**Calculated density of states near the Fermi level and surface energy of films that contain tantalum**

Listed below are 16 films that contain tantalum with their density of states near the Fermi level and surface energy, as obtained from PBEsol calculations in the unnamed plane-wave code.

\begin{tabular}{lrrrr}
\hline
crystal & crystal structure & film & DOS within 0.2 eV of the Fermi level (states/eV per atom) & surface energy (J/m²) \\
\hline
HfTaC2(11-20) & R-3m & 8.0 Å & 0.28 & 3.7 \\
Ta2Nb3CN4(110) & I4/mmm & 6.6 Å & 0.59 & 1.7 \\
TaNbC(11-20) & P3m1 & 6.2 Å & 0.92 & 3.6 \\
TaNbC2(010) & C2/m & 7.9 Å & 0.50 & 3.6 \\
TaW6(010) & Fmmm & 11.2 Å & 0.67 & 3.5 \\
TaAsP(010) & C2/m & 5.0 Å & 0.69 & 2.1 \\
TaNbAsP(010) & Imm2 & 8.5 Å & 0.71 & 2.8 \\
TaMoCN(11-20) & P-6m2 & 5.4 Å & 0.31 & 1.2 \\
TaMoN(101) & P4/nmm & 5.7 Å & 0.74 & 3.6 \\
Ta2VC3(100) & Immm & 9.2 Å & 0.49 & 3.5 \\
TaSi3C4(11-20) & P3m1 & 4.7 Å & 0.12 & 2.4 \\
TaSi2(11-20) & P6\_222 & 4.0 Å & 0.59 & 2.3 \\
TiTaAl4(010) & Amm2 & 3.9 Å & 0.71 & 2.0 \\
TiTa2NbO8(010) & Imm2 & 10.3 Å & 0.47 & 0.8 \\
TaTeS(001) & I-4m2 & 10.4 Å & 0.33 & 0.4 \\
HfTa2NbC4(010) & C2/m & 6.3 Å & 0.43 & 3.6 \\
\hline
\end{tabular}

At the upper end of the range of density of states near the Fermi level lies TaNbC(11-20) with 0.92 states/eV per atom. At the lower end lies TaSi3C4(11-20) with 0.12 states/eV per atom. In this table, the surface energy does not follow the density of states near the Fermi level in any clear way.